### Calculated maximum atomic spin moment and maximum gap near the Fermi level of point defects in crystals that contain barium

The following table holds 13 point defects in crystals that contain barium. For each of them the maximum atomic spin moment and maximum gap near the Fermi level were calculated with PBE, and the program used was SIESTA 5.4.2.

```
crystal     crystal structure                                                                    defect  max. spin moment of an atom (μB)  max. gap near the Fermi level (eV)
Ba2LaNbO6                C2/m                                                                   16.7% F                              0.63                                 3.1
BaZrO3                 I4/mcm                                                La-doped, cell of 30 atoms                              0.20                                 3.1
BaCaW2O8                  I-4                                                 N-doped, cell of 24 atoms                              0.64                                 2.6
BaSrMgWO6               F-43m                                        Mg-on-W antisite, cell of 40 atoms                              0.54                                 2.5
BaI2                    P-62m                                                                  8.33% Se                              0.62                                 2.5
Ba3Ta2CdO9              P-3m1                                                Mo-doped, cell of 30 atoms                              0.70                                 2.1
BaTiO3                   P4mm  Ti interstitial, −1% biaxial strain in the (001) plane, cell of 41 atoms                              1.19                                 1.9
BaAl4PbTe8               P422                                Al vacancy (site 1 of 2), cell of 27 atoms                              0.19                                 1.6
Ba2CaMoO6                I4/m                                              Mo vacancy, cell of 39 atoms                              0.95                                 1.4
KBa4Sb3O                 Fmmm                                                La-doped, cell of 36 atoms                              0.12                                 0.7
Ba2Zr2N3F3              P-4m2                                 F vacancy (4-fold site), cell of 29 atoms                              0.32                                 0.6
BaTiH2Se2                Pmm2                                                 P-doped, cell of 24 atoms                              0.49                                 0.3
Ba3NaRu2O9           P6_3/mmc                                                La-doped, cell of 30 atoms                              1.22                                 0.2
```

We find no clear connection between the maximum gap near the Fermi level and the maximum atomic spin moment of these crystals.